**Computed minimum direct gap and volume per atom for crystals that contain hafnium**

The following table contains calculated minimum direct gap and volume per atom for 14 crystals that contain hafnium. The calculations were done with r2SCAN in the unnamed plane-wave code.

```
crystal           structure  minimum direct gap (eV)  volume per atom (Å³)
Zr2HfTiS8             P-4m2                      0.6                  20.1
HfRhP          half-Heusler                      1.3                  17.4
Y2Hf2O7                C2/m                      5.1                  16.2
HfC                    P3m1                      1.1                  15.7
HfPbO3                  R3m                      3.5                  14.4
ZrHfO4                 C2/m                      4.9                  14.2
Hf3Si3N8                P-6                      2.8                  13.4
HfO2               P4_2/mnm                      4.5                  12.6
Zr2HfTiO8              Cmm2                      3.1                  12.2
Hf4SiGeSn2O16         P-4m2                      4.0                  12.1
Hf3SiO8                Immm                      3.3                  11.3
HfAlCN                 P3m1                      0.4                  11.2
Hf3SnO8              P4/mmm                      2.4                  10.8
ZrHf2SiO8               R3m                      2.9                  10.1
```

The smallest minimum direct gap in this set is that of HfAlCN (0.4 eV), and the largest is that of Y2Hf2O7 (5.1 eV). I could not identify a clear trend linking the minimum direct gaps to the volumes per atom in this set.